Using SIESTA 5.4.2 at the WC level, we computed the density of states near the Fermi level and work function of 15 films with (010) faces. The table collects these results. The structures used here were not relaxed with the same method: they had been relaxed with PBEsol beforehand.

<table>
<tr><th>crystal</th><th>crystal structure</th><th>film</th><th>DOS within 0.2 eV of the Fermi level (states/eV per atom)</th><th>work function (eV)</th></tr>
<tr><td>TaVH(010)</td><td>Cm</td><td>4.8 Å</td><td>0.99</td><td>3.20</td></tr>
<tr><td>Hf2Ta3C5(010)</td><td>Immm</td><td>6.8 Å</td><td>0.20</td><td>3.35</td></tr>
<tr><td>SrCaNi4As4(010)</td><td>C2/m</td><td>6.1 Å</td><td>0.61</td><td>3.56</td></tr>
<tr><td>InSn(010)</td><td>C2/m</td><td>6.8 Å</td><td>0.47</td><td>3.89</td></tr>
<tr><td>CoCuSi2(010)</td><td>Pmc2_1</td><td>17.0 Å</td><td>0.42</td><td>3.89</td></tr>
<tr><td>Hf2TiC3(010)</td><td>Immm</td><td>6.8 Å</td><td>0.17</td><td>3.98</td></tr>
<tr><td>TiAl3NiPt(010)</td><td>Amm2</td><td>3.9 Å</td><td>0.76</td><td>4.04</td></tr>
<tr><td>Al3Ni(010)</td><td>C2/m</td><td>8.3 Å</td><td>0.41</td><td>4.11</td></tr>
<tr><td>AlSb(010)</td><td>Cm</td><td>9.6 Å</td><td>0.23</td><td>4.18</td></tr>
<tr><td>TiAl5AgW2(010)</td><td>Fmm2</td><td>20.2 Å</td><td>0.71</td><td>4.31</td></tr>
<tr><td>NbSb2(010)</td><td>C2/m</td><td>3.6 Å</td><td>0.70</td><td>4.50</td></tr>
<tr><td>TiPdSi2(010)</td><td>Pmc2_1</td><td>9.5 Å</td><td>0.56</td><td>4.60</td></tr>
<tr><td>CuAuSb(010)</td><td>Pmm2</td><td>6.3 Å</td><td>0.54</td><td>4.60</td></tr>
<tr><td>AgAuPt2(010)</td><td>C2/m</td><td>8.4 Å</td><td>0.76</td><td>4.77</td></tr>
<tr><td>AgAu2(010)</td><td>Immm</td><td>8.2 Å</td><td>0.27</td><td>4.79</td></tr>
</table>

No crystal in the table exceeds TaVH(010) in density of states near the Fermi level (0.99 states/eV per atom), and none falls below Hf2TiC3(010) (0.17 states/eV per atom). Knowing the work function of a crystal here tells us little about its density of states near the Fermi level. Although Hf2TiC3(010) and TiAl3NiPt(010) agree closely in work function (3.98 eV and 4.04 eV), the density of states near the Fermi level of Hf2TiC3(010) is 0.17 states/eV per atom and that of TiAl3NiPt(010) is 0.76 states/eV per atom.